Mean nearest-neighbour distance and density of crystals of space group R3m that contain tellurium

The table lists the mean nearest-neighbour distance and density of 15 crystals of space group R3m that contain tellurium, calculated with rev-vdW-DF2 in VASP.

| crystal | mean nearest-neighbour distance (Å) | density (g/cm³) |
|---|---|---|
| GeBi2Te4 | 3.041 | 7.3 |
| GaSnBiTe4 | 3.014 | 6.9 |
| NaGaTe2 | 2.980 | 4.5 |
| Ge3Bi2Te6 | 2.962 | 6.9 |
| InGe2BiTe5 | 2.952 | 6.7 |
| GeBi2Te3S | 2.947 | 7.1 |
| PbSb2Te2S2 | 2.909 | 6.5 |
| YGaGe2Te5 | 2.888 | 5.9 |
| Ga3SbTe6 | 2.865 | 6.5 |
| GeTe | 2.848 | 6.0 |
| TiTe2 | 2.787 | 6.2 |
| WTe2 | 2.737 | 9.5 |
| Hg2TeSe | 2.732 | 7.7 |
| MoTe2 | 2.731 | 7.6 |
| Al2TeSe2 | 2.615 | 4.8 |

The largest mean nearest-neighbour distance belongs to GeBi2Te4 (3.041 Å), the smallest to Al2TeSe2 (2.615 Å). These data show no clear trend of mean nearest-neighbour distance with density.

Such calculations cannot tell whether each of these crystals can be made. Some exist only on paper.